**Computed change in volume per atom, distance to the site's neighbours and maximum gap near the Fermi level of point defects in crystals that contain silicon**

Let's start with the table. It holds the change in volume per atom, distance to the site's neighbours and maximum gap near the Fermi level of 8 point defects in crystals that contain silicon, all computed with LDA in CP2K.

\begin{tabular}{lrrrrr}
\hline
crystal & crystal structure & defect & change in volume (\%) & mean distance to neighbours (Å) & max. gap near the Fermi level (eV) \\
\hline
Si2GeC3 & P3m1 & P-doped, cell of 24 atoms & -0.69 & 1.881 & 0.69 \\
Si3Ge2 & R-3m & P-doped, cell of 30 atoms & -0.29 & 2.374 & 0.43 \\
SiGe2 & F222 & 5\% As, −1\% biaxial strain in the (110) plane & -0.23 & 2.428 & 0.44 \\
SiC & P3m1 & Ga-doped, cell of 40 atoms & 0.96 & 1.979 & 1.47 \\
VCoSi & half-Heusler & 12.5\% Ti & 0.99 & 2.355 & 0.48 \\
Zn2Si2As3P & C2 & In-doped, cell of 48 atoms & 1.32 & 2.538 & 1.07 \\
Si7Ge & P2\_1/m & Sb-doped, cell of 32 atoms & 1.46 & 2.543 & 0.23 \\
SiS2 & CdI2 type & In-doped, cell of 27 atoms & 3.49 & 2.507 & 0.92 \\
\hline
\end{tabular}

The change in volume per atom is largest for In-doped SiS2 (3.49 %) and smallest for P-doped Si2GeC3 (-0.69 %). Roughly speaking, the crystals that have the larger distance to the site's neighbours are also the ones with the larger change in volume per atom, though there are exceptions. P-doped Si3Ge2 and Ga-doped SiC go against the trend. P-doped Si3Ge2 has the larger distance to the site's neighbours of the two (2.374 Å versus 1.979 Å), but its change in volume per atom of -0.29 % is smaller than the 0.96 % we get for Ga-doped SiC.